The following table contains calculated values of the work function and density of states near the Fermi level for 15 films with (001) faces that contain silicon. The calculations were carried out in GPAW 26.7.0 with PBE.

```
crystal         crystal structure                     film  work function (eV)  DOS within 0.2 eV of the Fermi level (states/eV per atom)
TaVWSi6(001)                    –   13 Å, V at the surface               4.297                                                        0.6
SrCaSi2(001)                    –   8 Å, Sr at the surface               2.804                                                        0.5
W2MoSi6(001)                    –   10 Å, W at the surface               4.895                                                        0.5
Zr2NiSi(001)                    –   8 Å, Si at the surface               3.898                                                        1.1
ZrSi(001)                    Cmcm                    9.4 Å               3.573                                                        0.3
TiCoSi(001)                  Pnma                    3.4 Å               3.899                                                        1.2
AlNi3Si2(001)                   –   8 Å, Al at the surface               4.010                                                        0.4
Pd2SiGe(001)               P2_1/m                   12.6 Å               4.500                                                        0.4
Mo3Si4Ge2(001)               C2/m                    6.2 Å               4.505                                                        0.7
Ti4AlSi3(001)                   –  10 Å, Al at the surface               4.194                                                        0.8
HfTaWSi6(001)                   –  13 Å, Hf at the surface               3.389                                                        0.4
NiSi(001)                   P2_13                    6.8 Å               4.609                                                        0.4
TaNbSi4(001)                    –   9 Å, Nb at the surface               4.161                                                        0.8
Ta2WSi6(001)                    –  13 Å, Ta at the surface               4.066                                                        0.6
BaCaSi2(001)                    –   8 Å, Ba at the surface               2.118                                                        0.5
```

The density of states near the Fermi level and the work function do not appear to be related in any clear way here. In this set, the work function is largest for W2MoSi6(001) and smallest for BaCaSi2(001), with values of 4.895 eV and 2.118 eV.